Calculated static permittivity, isotopically pure lattice thermal conductivity at 300 K and linear thermal expansion coefficient at 300 K across crystals of three elements

Using PBEsol in VASP, we calculated the static permittivity, isotopically pure lattice thermal conductivity at 300 K and linear thermal expansion coefficient at 300 K of 9 crystals of three elements, and the results are listed below.

| crystal | structure | static relative permittivity | lattice thermal conductivity at 300 K, single isotopes (W/(m K)) | linear thermal expansion at 300 K (×10⁻⁶/K) |
|---|---|---|---|---|
| RbMgF3 | cubic perovskite | 6.2 | 5.0 | 19.1 |
| AlPS4 | I-4 | 7.9 | 5.9 | 12.2 |
| Mg3ZnSe4 | P-43m | 8.0 | 12.8 | 5.2 |
| LuPO4 | I4_1/amd | 9.0 | 14.5 | 4.5 |
| Al4AsP3 | P-4m2 | 10.8 | 42.7 | 3.2 |
| KMgP | P4/nmm | 11.3 | 4.2 | 19.6 |
| ScInN2 | I-42d | 12.3 | 32.2 | 3.1 |
| YAlN2 | P3m1 | 12.4 | 22.6 | 4.8 |
| BaMg2P2 | P-3m1 | 16.0 | 6.0 | 11.7 |

On the whole, linear thermal expansion coefficient at 300 K and isotopically pure lattice thermal conductivity at 300 K pull in opposite directions here: where the linear thermal expansion coefficient at 300 K is larger, the isotopically pure lattice thermal conductivity at 300 K is usually lower. Counterexample: Al4AsP3, linear thermal expansion coefficient at 300 K 3.2 ×10⁻⁶/K, isotopically pure lattice thermal conductivity at 300 K 42.7 W/(m K), against ScInN2, linear thermal expansion coefficient at 300 K 3.1 ×10⁻⁶/K, isotopically pure lattice thermal conductivity at 300 K 32.2 W/(m K). The linear thermal expansion coefficient at 300 K is larger for Al4AsP3, the isotopically pure lattice thermal conductivity at 300 K higher. A mean linear thermal expansion coefficient at 300 K of 13.9 ×10⁻⁶/K applies to the 4 crystals that contain magnesium, against 5.6 ×10⁻⁶/K for all other entries. The table spans linear thermal expansion coefficient at 300 K values from 3.1 ×10⁻⁶/K for ScInN2 up to 19.6 ×10⁻⁶/K for KMgP.